# Computed mean nearest-neighbour distance, density and isotopically pure lattice thermal conductivity at 300 K for a set of crystals that contain aluminium

For 6 crystals that contain aluminium, the mean nearest-neighbour distance, density and isotopically pure lattice thermal conductivity at 300 K were calculated with PET-OMat-S using UPET 0.3.1. The results are given in the table below.

```
crystal	mean nearest-neighbour distance (Å)	density (g/cm³)	lattice thermal conductivity at 300 K, single isotopes (W/(m K))
Al2InAsP2 (P3m1)	2.45	3.60	29.88
Al3GaIn2P6 (P3m1)	2.41	3.46	28.46
Al3Ga2InSb6 (P3m1)	2.71	4.73	12.05
Al2GaAs2P (P3m1)	2.43	3.72	30.23
Al2InSb2As (I-4m2)	2.64	4.54	10.74
Al2Ga3As5 (Imm2)	2.49	4.47	25.63
```

In most cases, a larger mean nearest-neighbour distance was accompanied by a higher density. The trend was broken by Al2InAsP2 and Al2GaAs2P: although the mean nearest-neighbour distance was larger for Al2InAsP2 (2.45 Å) than for Al2GaAs2P (2.43 Å), the density of Al2InAsP2 was lower, at 3.60 g/cm³ against 3.72 g/cm³. The highest density in the set belonged to Al3Ga2InSb6, at 4.73 g/cm³, while Al3GaIn2P6 had the lowest density, at 3.46 g/cm³.